**Maximum atomic spin moment and gap between filled and empty levels of point defects in crystals that contain hafnium**

Here are calculated maximum atomic spin moment and gap between filled and empty levels for 11 point defects in crystals that contain hafnium. The calculations were done with HSE06 in VASP 6.6.1. Before these calculations, the structures had been relaxed with PBE.

| crystal | crystal structure | defect | max. spin moment of an atom (μB) | gap between filled and empty levels (eV) |
|---|---|---|---|---|
| HfZn2O4 | spinel | Y-doped, cell of 28 atoms | 0.13 | 0.0 |
| HfSeS | – | Se vacancy, sheet, cell of 35 atoms | 0.00 | 0.2 |
| Hf2TiVO8 | P2/m | V-on-Hf antisite, cell of 24 atoms | 1.03 | 2.6 |
| HfTiO4 | Pmn2_1 | Hf vacancy, cell of 23 atoms | 0.92 | 2.4 |
| Zr3HfO8 | Amm2 | Lu-doped, cell of 24 atoms | 0.08 | 0.0 |
| Hf3TeS5 | – | Bi-doped, sheet, cell of 36 atoms | 0.31 | 0.5 |
| ZrHf2TiO8 | Pmm2 | F-doped, cell of 24 atoms | 0.87 | 2.0 |
| HfTi3O8 | P2/m | 12.5% F | 0.65 | 0.0 |
| HfSiC2 | R3m | Nb-doped, +2.25% biaxial strain in the (0001) plane, cell of 28 atoms | 0.16 | 0.0 |
| HfSiO4 | F-43m | In-doped, cell of 24 atoms | 0.10 | 0.0 |
| HfO2 | P4_2/nmc | Ta-doped, cell of 24 atoms | 0.74 | 1.5 |

On the whole, maximum atomic spin moment rises with gap between filled and empty levels in this table, with some exceptions. One exception is the Se vacancy in HfSeS: its gap between filled and empty levels is larger than that of Y-doped HfZn2O4 (0.2 eV against 0.0 eV), yet its maximum atomic spin moment is smaller (0.00 μB against 0.13 μB). Averaged over the 4 crystals that contain titanium, the maximum atomic spin moment is 0.87 μB, against 0.22 μB for the rest. Maximum atomic spin moment ranges from 0.00 μB for the Se vacancy in HfSeS up to 1.03 μB for the V-on-Hf antisite in Hf2TiVO8.